# Defect formation energy and maximum atomic spin moment for a set of point defects in crystals that contain iron

The following values of defect formation energy and maximum atomic spin moment were calculated for 7 point defects in crystals that contain iron with LDA, using VASP 6.6.1.

```
crystal,crystal structure,defect,defect formation energy (eV),max. spin moment of an atom (μB)
Na2FeCoF6,C2/m,"F vacancy (next to 2 Co), cell of 29 atoms",4.4,3.7
Li2FeNiO4,I-4m2,"Fe-on-Li antisite (site 1 of 2), cell of 32 atoms",2.4,2.1
Fe2Ni,I4/mmm,"Fe vacancy, −0.5% biaxial strain in the (001) plane, cell of 26 atoms",2.1,2.3
FeCoNi,Imm2,"Fe vacancy, cell of 26 atoms",2.0,2.4
FeNi3,Cu3Au type,"Fe vacancy, cell of 31 atoms",1.7,2.7
Fe4Co3Pd,Im-3m,"Co vacancy, cell of 31 atoms",1.6,2.7
FeNi3Pt4,P-4m2,"Fe-on-Ni antisite (next to 4 Ni and 8 Pt), cell of 32 atoms",-0.2,2.8
```

The largest maximum atomic spin moment in the table belongs to the F vacancy in Na2FeCoF6, at 3.7 μB. The smallest maximum atomic spin moment belongs to the Fe-on-Li antisite in Li2FeNiO4, at 2.1 μB. The defect formation energy varies without clear dependence on the maximum atomic spin moment in this table. Averaged over the 3 crystals that contain cobalt, the maximum atomic spin moment is 2.9 μB, against 2.5 μB for the rest. All defects are neutral, and their energies refer to atoms exchanged with the pure elements.